The following data cover 8 crystals that contain phosphorus. Their minimum direct gaps were calculated with revPBE+D3, using GPAW 26.7.0. Each structure had first been relaxed with PBEsol. The mean atomic mass requires no calculation, being determined by the formula.

| crystal | mean atomic mass (u) | minimum direct gap (eV) |
|---|---|---|
| Al5InP6 (P3m1) | 36.3 | 2.133 |
| Al6As5P (P3m1) | 47.3 | 2.087 |
| AlGa2As2P (I-4m2) | 57.9 | 1.471 |
| Ga2AsP (Cm) | 61.3 | 1.127 |
| Ga2AsP (Pmn2_1) | 61.3 | 1.244 |
| Al4Sb3P (Pmm2) | 63.0 | 0.725 |
| Ga6As5P (P3m1) | 68.7 | 0.788 |
| Zn2PI (P3m1) | 72.2 | 0.873 |

The values of minimum direct gap span the interval between Al4Sb3P, with 0.725 eV, and Al5InP6, with 2.133 eV. Crystals with a larger minimum direct gap tend to have a lower mean atomic mass. Zn2PI is an exception: its minimum direct gap is larger than that of Al4Sb3P (0.873 eV against 0.725 eV), yet its mean atomic mass is higher (72.2 u against 63.0 u). The 4 crystals that contain aluminium have a mean minimum direct gap of 1.604 eV, against 1.008 eV for the rest.